Here are 17 crystals of space group R3m, each with its elastic constant C11, minimum optical phonon frequency, shear modulus and transverse speed of sound. None of these numbers is measured. They come from PET-OMat-S calculations that I ran in UPET 0.3.1.

```json
[
  {"crystal": "TiVWC2", "C11 (GPa)": 437.30, "min. optical phonon at Γ (cm⁻¹)": 132, "shear modulus (GPa)": 130.55, "transverse speed of sound (km/s)": 3.793},
  {"crystal": "VSi4C5", "C11 (GPa)": 419.37, "min. optical phonon at Γ (cm⁻¹)": 111, "shear modulus (GPa)": 126.96, "transverse speed of sound (km/s)": 6.058},
  {"crystal": "Sc2AlGaN4", "C11 (GPa)": 404.85, "min. optical phonon at Γ (cm⁻¹)": 103, "shear modulus (GPa)": 123.69, "transverse speed of sound (km/s)": 5.035},
  {"crystal": "Al3Ga4N7", "C11 (GPa)": 359.43, "min. optical phonon at Γ (cm⁻¹)": 71, "shear modulus (GPa)": 114.06, "transverse speed of sound (km/s)": 4.866},
  {"crystal": "Y2Sc2InN5", "C11 (GPa)": 325.42, "min. optical phonon at Γ (cm⁻¹)": 82, "shear modulus (GPa)": 105.66, "transverse speed of sound (km/s)": 4.292},
  {"crystal": "Nb3CN", "C11 (GPa)": 394.43, "min. optical phonon at Γ (cm⁻¹)": 90, "shear modulus (GPa)": 94.63, "transverse speed of sound (km/s)": 3.486},
  {"crystal": "YNbCS", "C11 (GPa)": 246.08, "min. optical phonon at Γ (cm⁻¹)": 154, "shear modulus (GPa)": 80.67, "transverse speed of sound (km/s)": 3.704},
  {"crystal": "Al2CoCu2", "C11 (GPa)": 173.90, "min. optical phonon at Γ (cm⁻¹)": 84, "shear modulus (GPa)": 48.66, "transverse speed of sound (km/s)": 2.822},
  {"crystal": "Al4SbAsP2", "C11 (GPa)": 115.79, "min. optical phonon at Γ (cm⁻¹)": 49, "shear modulus (GPa)": 36.17, "transverse speed of sound (km/s)": 3.351},
  {"crystal": "NaZrS2", "C11 (GPa)": 112.41, "min. optical phonon at Γ (cm⁻¹)": 124, "shear modulus (GPa)": 30.11, "transverse speed of sound (km/s)": 2.872},
  {"crystal": "ZnInAsSe", "C11 (GPa)": 86.91, "min. optical phonon at Γ (cm⁻¹)": 44, "shear modulus (GPa)": 24.24, "transverse speed of sound (km/s)": 2.168},
  {"crystal": "GeS", "C11 (GPa)": 88.06, "min. optical phonon at Γ (cm⁻¹)": 138, "shear modulus (GPa)": 22.85, "transverse speed of sound (km/s)": 2.356},
  {"crystal": "Cd5Se4S", "C11 (GPa)": 70.82, "min. optical phonon at Γ (cm⁻¹)": 25, "shear modulus (GPa)": 15.56, "transverse speed of sound (km/s)": 1.732},
  {"crystal": "Mg2Cd2TeSe3", "C11 (GPa)": 64.21, "min. optical phonon at Γ (cm⁻¹)": 27, "shear modulus (GPa)": 14.52, "transverse speed of sound (km/s)": 1.817},
  {"crystal": "Hg5Te4Se", "C11 (GPa)": 54.76, "min. optical phonon at Γ (cm⁻¹)": 17, "shear modulus (GPa)": 14.02, "transverse speed of sound (km/s)": 1.377},
  {"crystal": "GaIn2AuSb4", "C11 (GPa)": 61.10, "min. optical phonon at Γ (cm⁻¹)": 21, "shear modulus (GPa)": 11.59, "transverse speed of sound (km/s)": 1.372},
  {"crystal": "CdPb4Te4S", "C11 (GPa)": 49.12, "min. optical phonon at Γ (cm⁻¹)": 20, "shear modulus (GPa)": 5.41, "transverse speed of sound (km/s)": 0.842}
]
```

Crystals with a higher elastic constant C11 mostly turn out to have a higher minimum optical phonon frequency as well. Al3Ga4N7 and GeS break the pattern. With 359.43 GPa, Al3Ga4N7 has the higher elastic constant C11 (against 88.06 GPa for GeS), while its minimum optical phonon frequency of 71 cm⁻¹ is lower than the 138 cm⁻¹ of GeS. I found another exception in VSi4C5 and YNbCS. Although VSi4C5 has the higher elastic constant C11 of the two, 419.37 GPa versus 246.08 GPa, its minimum optical phonon frequency is lower: 111 cm⁻¹ against 154 cm⁻¹ for YNbCS. With an elastic constant C11 of 86.91 GPa for ZnInAsSe and 88.06 GPa for GeS, the two are nearly alike in that respect. Their minimum optical phonon frequencies, 44 cm⁻¹ and 138 cm⁻¹, are not.